### A table of formation energy, density of states near the Fermi level and mean nearest-neighbour distance for crystals that contain cadmium

I ran PBE calculations in CP2K for 14 crystals that contain cadmium, and the table below gives the formation energy, density of states near the Fermi level and mean nearest-neighbour distance that came out of them. These calculations do not settle whether each of these crystals can be made, and some of them exist only on paper.

| crystal | structure | formation energy (eV/atom) | DOS within 0.2 eV of the Fermi level (states/eV per atom) | mean nearest-neighbour distance (Å) |
|---|---|---|---|---|
| CdRe6GeC2 | P4/mmm | 0.552 | 0.9 | 2.215 |
| Cd2Bi | P6/mmm | 0.118 | 0.5 | 3.110 |
| CdPt3 | Cu3Au type | -0.129 | 1.0 | 2.861 |
| CdPb2SeS2 | I4/mmm | -0.513 | 0.0 | 2.828 |
| LiMgCdPd | F-43m | -0.458 | 0.4 | 2.826 |
| CdTe | rock salt | -0.294 | 0.4 | 3.078 |
| LiCd2P2 | I4/mmm | -0.029 | 0.4 | 2.725 |
| Cd3AsP | Cmme | 0.092 | 0.2 | 2.727 |
| Cd2SbI | P4/mmm | -0.189 | 0.3 | 3.108 |
| CdIBr | P4/nmm | -0.479 | 0.1 | 3.165 |
| Cd2SnTe3 | I4/mmm | -0.293 | 0.3 | 3.090 |
| Cd7Ge | P4/mmm | 0.058 | 0.4 | 3.172 |
| Cd2SnTe2Se | Imm2 | -0.344 | 0.3 | 2.967 |
| MnCdO2 | P4/mmm | -1.126 | 0.1 | 2.324 |

- The density of states near the Fermi level and the formation energy broadly go together here, so that a higher density of states near the Fermi level usually comes with a higher formation energy.
- Not every pair fits, though. LiMgCdPd has a density of states near the Fermi level of 0.4 states/eV per atom and Cd3AsP one of 0.2 states/eV per atom, so LiMgCdPd is the one with the higher density of states near the Fermi level, and still its formation energy of -0.458 eV/atom is lower than the 0.092 eV/atom of Cd3AsP.
- Of all the crystals in the table, CdRe6GeC2 has the highest formation energy, at 0.552 eV/atom, while MnCdO2 has the lowest, at -1.126 eV/atom.